Using PET-MAD-S 1.6 as implemented in UPET 0.3.1, we computed the mean nearest-neighbour distance, density and formation energy of 11 crystals of four elements, and the table shows them side by side. Unlike the other columns, the mean atomic mass comes straight from the formula rather than from the calculations.

```json
[
  {"crystal": "CsRbMg2F6 (P4/mmm)", "mean nearest-neighbour distance (Å)": 2.220, "density (g/cm³)": 4.5, "mean atomic mass (u)": 38.10, "formation energy (eV/atom)": -3.52},
  {"crystal": "In4AsPN2 (P-42m)", "mean nearest-neighbour distance (Å)": 2.315, "density (g/cm³)": 5.9, "mean atomic mass (u)": 74.15, "formation energy (eV/atom)": -0.08},
  {"crystal": "GaIn2As2N (Imm2)", "mean nearest-neighbour distance (Å)": 2.354, "density (g/cm³)": 5.9, "mean atomic mass (u)": 77.20, "formation energy (eV/atom)": -0.13},
  {"crystal": "CdHgAsCl (R3m)", "mean nearest-neighbour distance (Å)": 2.585, "density (g/cm³)": 5.8, "mean atomic mass (u)": 105.84, "formation energy (eV/atom)": -0.37},
  {"crystal": "Ti2NbWSi4 (Pmm2)", "mean nearest-neighbour distance (Å)": 2.617, "density (g/cm³)": 6.7, "mean atomic mass (u)": 60.60, "formation energy (eV/atom)": -0.30},
  {"crystal": "Hf2TaNbV8 (R3m)", "mean nearest-neighbour distance (Å)": 2.664, "density (g/cm³)": 9.2, "mean atomic mass (u)": 86.53, "formation energy (eV/atom)": -0.01},
  {"crystal": "Li2La2Si2Ge (Cmc2_1)", "mean nearest-neighbour distance (Å)": 2.726, "density (g/cm³)": 4.7, "mean atomic mass (u)": 60.07, "formation energy (eV/atom)": -0.71},
  {"crystal": "HgPbSeS (R3m)", "mean nearest-neighbour distance (Å)": 2.881, "density (g/cm³)": 8.6, "mean atomic mass (u)": 129.71, "formation energy (eV/atom)": -0.38},
  {"crystal": "GaGeBiTe4 (I-4m2)", "mean nearest-neighbour distance (Å)": 2.934, "density (g/cm³)": 6.7, "mean atomic mass (u)": 123.10, "formation energy (eV/atom)": -0.04},
  {"crystal": "Ca4Zr3HfTe12 (P-1)", "mean nearest-neighbour distance (Å)": 2.942, "density (g/cm³)": 5.7, "mean atomic mass (u)": 107.18, "formation energy (eV/atom)": -1.30},
  {"crystal": "Cs2ScCuI6 (Fm-3m)", "mean nearest-neighbour distance (Å)": 3.134, "density (g/cm³)": 4.8, "mean atomic mass (u)": 113.57, "formation energy (eV/atom)": -1.44}
]
```

In most rows, formation energy and density move together: a higher formation energy usually comes with a higher density. The rule does not hold for every pair. In4AsPN2 has a higher formation energy than HgPbSeS (-0.08 eV/atom against -0.38 eV/atom), yet a lower density (5.9 g/cm³ against 8.6 g/cm³). Across the table, formation energies run from -3.52 eV/atom for CsRbMg2F6 to -0.01 eV/atom for Hf2TaNbV8. Not all of these crystals are known to be makeable. Calculations like these cannot settle that, and some of the crystals exist only on paper.